### Density of states near the Fermi level and surface energy of films with (001) faces

The table below lists the density of states near the Fermi level and surface energy of 14 films with (001) faces, all calculated with r2SCAN in VASP.

| crystal | crystal structure | film | DOS within 0.2 eV of the Fermi level (states/eV per atom) | surface energy (J/m²) |
|---|---|---|---|---|
| Nb3CN2(001) | Immm | 14.1 Å | 0.424 | 2.0 |
| GeC(001) | rock salt | 19.5 Å | 0.358 | 0.8 |
| Nb2MoSi6(001) | C222 | 19.6 Å | 0.447 | 2.2 |
| LaNiSi2(001) | Cmcm | 4.1 Å | 0.632 | 1.4 |
| Ti2Cu(001) | I4/mmm | 21.2 Å | 1.050 | 2.8 |
| NiSi(001) | P2_13 | 4.5 Å | 0.396 | 1.0 |
| CoNiB2(001) | P2_1/m | 10.7 Å | 0.477 | 2.4 |
| ZrTiSi4(001) | P2/c | 4.3 Å | 0.459 | 1.8 |
| FeCo4Ni4(001) | I4/mmm | 6.9 Å | 1.032 | 2.5 |
| IrMo(001) | Pmma | 14.4 Å | 0.824 | 2.6 |
| RhRu2(001) | C2/m | 18.4 Å | 1.050 | 2.6 |
| PtGe(001) | Pnma | 9.1 Å | 0.400 | 1.2 |
| W3Mo2(001) | C2/m | 10.0 Å | 0.621 | 3.5 |
| ZrAg(001) | P4/nmm | 19.6 Å | 0.875 | 2.5 |

- Looking at surface energy alone, W3Mo2(001) leads with 3.5 J/m², and GeC(001) trails with 0.8 J/m².
- By and large, the higher the surface energy, the higher the density of states near the Fermi level.
- W3Mo2(001) and FeCo4Ni4(001) go against this tendency. W3Mo2(001) has the higher surface energy (3.5 J/m² against 2.5 J/m²), yet its density of states near the Fermi level is lower than that of FeCo4Ni4(001): 0.621 states/eV per atom compared with 1.032 states/eV per atom.
- Nb2MoSi6(001) and LaNiSi2(001) break the pattern too: Nb2MoSi6(001) has the higher surface energy of the two (2.2 J/m² against 1.4 J/m²), yet its density of states near the Fermi level of 0.447 states/eV per atom is lower than the 0.632 states/eV per atom of LaNiSi2(001).
- The 3 crystals that contain molybdenum have a mean surface energy of 2.8 J/m², the others one of 1.9 J/m².